# Films that contain scandium: calculated surface energy and mean nearest-neighbour distance

For 9 films that contain scandium, the following table gives the surface energy and mean nearest-neighbour distance. These values come from calculations with SevenNet-l3i5+D3(BJ), carried out in SevenNet 0.13.0.

| crystal | crystal structure | film | surface energy (J/m²) | mean nearest-neighbour distance (Å) |
|---|---|---|---|---|
| BaScIO2(100) | Cmcm | 12.1 Å | 1.01 | 2.39 |
| Sc2O3(11-20) | R3m | 5.1 Å | 1.29 | 1.98 |
| ScZnInO4(11-20) | R3m | 5.2 Å | 1.31 | 1.99 |
| CuScO2(11-20) | P6_3/mmc | 8.0 Å | 1.33 | 1.89 |
| YSc2In3N6(100) | C2/m | 13.9 Å | 1.34 | 2.27 |
| ScInO3(0001) | R-3 | 4.8 Å | 1.42 | 2.03 |
| LuScNi2Sb2(11-20) | R3m | 8.6 Å | 1.63 | 2.62 |
| ScAlO3(001) | C2/m | 11.5 Å | 1.86 | 1.82 |
| YSc2In2N5(100) | C2/m | 14.0 Å | 2.06 | 2.21 |

The mean nearest-neighbour distance does not appear to follow the surface energy in any clear way for these crystals. The two ends of the table in mean nearest-neighbour distance are LuScNi2Sb2(11-20), with 2.62 Å, and ScAlO3(001), with 1.82 Å, the former having the largest mean nearest-neighbour distance and the latter the smallest mean nearest-neighbour distance. Although CuScO2(11-20) and YSc2In3N6(100) hardly differ in surface energy (1.33 J/m² and 1.34 J/m²), they are clearly apart in mean nearest-neighbour distance, the values being 1.89 Å for CuScO2(11-20) and 2.27 Å for YSc2In3N6(100).